**Table of volume per atom, elastic constant C11 and elastic constant C12 for crystals that contain cadmium**

Calculated values of the volume per atom, elastic constant C11 and elastic constant C12 for 17 crystals that contain cadmium are collected in the table. The calculations used MACE-MPA-0 in MACE.

```json
[
  {"crystal": "Zn4CdAu2Ir", "structure": "R-3m", "volume per atom (Å³)": 16.0, "C11 (GPa)": 159.11, "C12 (GPa)": 99.96},
  {"crystal": "CdCuC2O6", "structure": "R-3", "volume per atom (Å³)": 10.8, "C11 (GPa)": 124.59, "C12 (GPa)": 139.76},
  {"crystal": "Cd2AsI", "structure": "P-6m2", "volume per atom (Å³)": 28.5, "C11 (GPa)": 35.15, "C12 (GPa)": 55.48},
  {"crystal": "CdSnPb4Te6", "structure": "P-3m1", "volume per atom (Å³)": 33.8, "C11 (GPa)": 56.99, "C12 (GPa)": 30.12},
  {"crystal": "Mg2CdP2", "structure": "P-4m2", "volume per atom (Å³)": 20.0, "C11 (GPa)": 112.49, "C12 (GPa)": 30.60},
  {"crystal": "Mg4CdO5", "structure": "I4/m", "volume per atom (Å³)": 10.5, "C11 (GPa)": 244.88, "C12 (GPa)": 83.95},
  {"crystal": "CaCd2PbO4", "structure": "P4/mmm", "volume per atom (Å³)": 15.6, "C11 (GPa)": 204.86, "C12 (GPa)": 128.20},
  {"crystal": "Zn3CdTe2Se2", "structure": "P-4m2", "volume per atom (Å³)": 28.3, "C11 (GPa)": 76.65, "C12 (GPa)": 22.29},
  {"crystal": "Zn4CdS5", "structure": "R3m", "volume per atom (Å³)": 21.3, "C11 (GPa)": 101.88, "C12 (GPa)": 50.02},
  {"crystal": "MgCdO2", "structure": "P4/mmm", "volume per atom (Å³)": 12.0, "C11 (GPa)": 233.14, "C12 (GPa)": 80.30},
  {"crystal": "Li6CdO4", "structure": "P4_2/nmc", "volume per atom (Å³)": 10.2, "C11 (GPa)": 132.92, "C12 (GPa)": 73.39},
  {"crystal": "CaZnCd2O4", "structure": "P3m1", "volume per atom (Å³)": 16.1, "C11 (GPa)": 122.44, "C12 (GPa)": 80.25},
  {"crystal": "ZnCdRh4O8", "structure": "F-43m", "volume per atom (Å³)": 12.1, "C11 (GPa)": 203.18, "C12 (GPa)": 141.82},
  {"crystal": "ZnCd2Ag4Pd", "structure": "R-3m", "volume per atom (Å³)": 17.9, "C11 (GPa)": 124.82, "C12 (GPa)": 75.67},
  {"crystal": "In2CdS4", "structure": "I-4", "volume per atom (Å³)": 27.0, "C11 (GPa)": 39.93, "C12 (GPa)": 24.24},
  {"crystal": "TiCdPd2", "structure": "P4/mmm", "volume per atom (Å³)": 17.0, "C11 (GPa)": 123.60, "C12 (GPa)": 100.94},
  {"crystal": "Sc4ZnCdO8", "structure": "F-43m", "volume per atom (Å³)": 12.8, "C11 (GPa)": 194.99, "C12 (GPa)": 118.41}
]
```

Looking at the elastic constant C12 column, the highest value belongs to ZnCdRh4O8 (141.82 GPa) and the lowest to Zn3CdTe2Se2 (22.29 GPa). On the whole, the elastic constant C11 is higher where the elastic constant C12 is higher.

The tendency does not hold for CdCuC2O6 and MgCdO2: CdCuC2O6 has the higher elastic constant C12, 139.76 GPa against 80.30 GPa, but a lower elastic constant C11, 124.59 GPa against 233.14 GPa. Take MgCdO2 (elastic constant C12 80.30 GPa, elastic constant C11 233.14 GPa) and CaZnCd2O4 (elastic constant C12 80.25 GPa, elastic constant C11 122.44 GPa): nearly the same elastic constant C12, but clearly different elastic constant C11. Averaged over the 8 crystals that contain oxygen, the elastic constant C12 is 105.76 GPa, compared with 54.37 GPa for the rest.